For 12 crystals that contain yttrium, the table gives the bulk modulus, volume per atom and shear modulus. The values come from calculations with SevenNet-l3i5, carried out in SevenNet.

| crystal | structure | bulk modulus (GPa) | volume per atom (Å³) | shear modulus (GPa) |
|---|---|---|---|---|
| YCu | CsCl type | 69 | 21.0 | 24 |
| LaLuYScO6 | R3 | 114 | 16.1 | 56 |
| LuYNi4Si4 | C2/m | 139 | 14.8 | 58 |
| YAlInN3 | P2_1 | 139 | 14.6 | 51 |
| LaLuY2O6 | Pm | 128 | 14.3 | 40 |
| YInN2 | I4_1/amd | 144 | 14.0 | 80 |
| YSc2In2N5 | P-1 | 170 | 12.9 | 88 |
| YCoNi3B | C222 | 159 | 12.4 | 61 |
| YSc4InN6 | C2 | 180 | 12.4 | 109 |
| YScGaN3 | P3m1 | 187 | 12.1 | 75 |
| YScAlN3 | P3m1 | 180 | 11.6 | 92 |
| YB6 | Pm-3m | 175 | 9.9 | 48 |

The volume per atom ranges from 9.9 Å³ for YB6 to 21.0 Å³ for YCu. Where the bulk modulus is higher, the volume per atom is usually smaller. Compare YScGaN3 with YB6. The bulk modulus is 187 GPa for YScGaN3 and 175 GPa for YB6. The volume per atom, however, is 12.1 Å³ for YScGaN3 and 9.9 Å³ for YB6, so it is larger for YScGaN3.